**Formation energy, volume per atom and band gap across a set of crystals of space group Cm that contain nitrogen**

Calculations with PBE in VASP 6.6.1 provide the formation energy, volume per atom and band gap of the 9 crystals of space group Cm that contain nitrogen gathered in the table below. Unlike the other columns, the mean atomic mass requires no calculation of this kind, since it is fixed by the formula alone.

| crystal | formation energy (eV/atom) | volume per atom (Å³) | band gap (eV) | mean atomic mass (u) |
|---|---|---|---|---|
| Zr3Hf3CN5 | -1.5732 | 12.070 | 0.00 | 74.3 |
| ScB3N4 | -0.9276 | 8.727 | 0.75 | 16.7 |
| Al2B2PN3 | -0.7567 | 9.935 | 1.68 | 18.6 |
| KAgN2O4 | -0.5637 | 19.023 | 2.12 | 29.9 |
| Ga2B2PN3 | -0.3298 | 10.381 | 1.05 | 29.3 |
| InP2N3 | -0.1979 | 14.833 | 0.53 | 36.5 |
| In2B2PN3 | 0.0699 | 12.450 | 0.00 | 40.5 |
| Tl3Se2SN | 0.0902 | 27.441 | 0.28 | 116.7 |
| Ga2Sb2AsN3 | 0.1218 | 20.107 | 0.00 | 62.5 |

In the series Al2B2PN3 1.68 eV, Ga2B2PN3 1.05 eV, In2B2PN3 0.00 eV, where only one element changes as one moves down a group of the periodic table, the band gap falls at each step. The band gap and the mean atomic mass tend to run in opposite directions: where the band gap is larger, the mean atomic mass is mostly lower. A departure from this tendency is seen for KAgN2O4 and ScB3N4. Of the two, KAgN2O4 has the larger band gap, 2.12 eV compared with 0.75 eV, whereas its mean atomic mass, 29.9 u, is higher than the 16.7 u of ScB3N4.

As is usual for PBE, the volumes here are likely to be slightly larger than measured, and the densities correspondingly slightly too low.